We compute the elastic constant C44, formation energy and Young's modulus of 11 crystals of space group F-43m with MACE-MPA-0, using MACE, and collect the results in the table below.

```
crystal,C44 (GPa),formation energy (eV/atom),Young's modulus (GPa)
TiAlFeCo,126.0,-0.544,280.39
MnAlFeAu,85.0,-0.109,116.81
NbNiWMo,83.7,0.088,119.73
HfTaZnRe,78.7,-0.170,118.64
TiAlIr4,78.4,-0.206,163.24
KBaZrNbO6,77.7,-3.001,224.27
TiNbRu4,64.0,-0.085,130.07
CoNiRh4S8,38.4,-0.464,107.49
CaLaMg4,21.7,-0.110,49.43
NaLiMn4S8,19.7,-0.705,40.51
Au4PbBi,18.2,-0.072,39.06
```

The elastic constant C44 ranges from 18.2 GPa for Au4PbBi to 126.0 GPa for TiAlFeCo. The elastic constant C44 and the Young's modulus follow a common trend: where the elastic constant C44 is higher, the Young's modulus is usually higher too. MnAlFeAu and KBaZrNbO6 illustrate a departure: the elastic constant C44 is 85.0 GPa for MnAlFeAu and 77.7 GPa for KBaZrNbO6, but the Young's modulus of MnAlFeAu (116.81 GPa) is lower than that of KBaZrNbO6 (224.27 GPa). The Young's modulus separates HfTaZnRe (118.64 GPa) from KBaZrNbO6 (224.27 GPa), even though their elastic constant C44 nearly matches (78.7 GPa and 77.7 GPa).